This screening covered 7 crystals that contain indium. Their band gaps were computed with LDA in SIESTA 5.4.2 and are collected in the table. The structures were not relaxed with the method used for these calculations. They come from an earlier relaxation with PBEsol. Mean atomic masses were not computed in this study but derived from the formulas.

| crystal | structure | mean atomic mass (u) | band gap (eV) |
|---|---|---|---|
| InPt3 | Cu3Au type | 175.01 | 0.0 |
| MgIn2S4 | spinel | 54.60 | 1.6 |
| In3Pt2 | P-3m1 | 146.92 | 0.0 |
| InF3 | R-3c | 42.95 | 3.9 |
| Ga2InBN4 | Cm | 40.14 | 1.3 |
| InAuSeS | P4mm | 105.71 | 0.0 |
| InTlSe2 | I4/mcm | 119.29 | 0.4 |

On the whole, the higher the mean atomic mass, the smaller the band gap. Compare MgIn2S4 and Ga2InBN4. The mean atomic mass of MgIn2S4 (54.60 u) is higher than that of Ga2InBN4 (40.14 u), but the band gap of MgIn2S4 (1.6 eV) is larger than that of Ga2InBN4 (1.3 eV).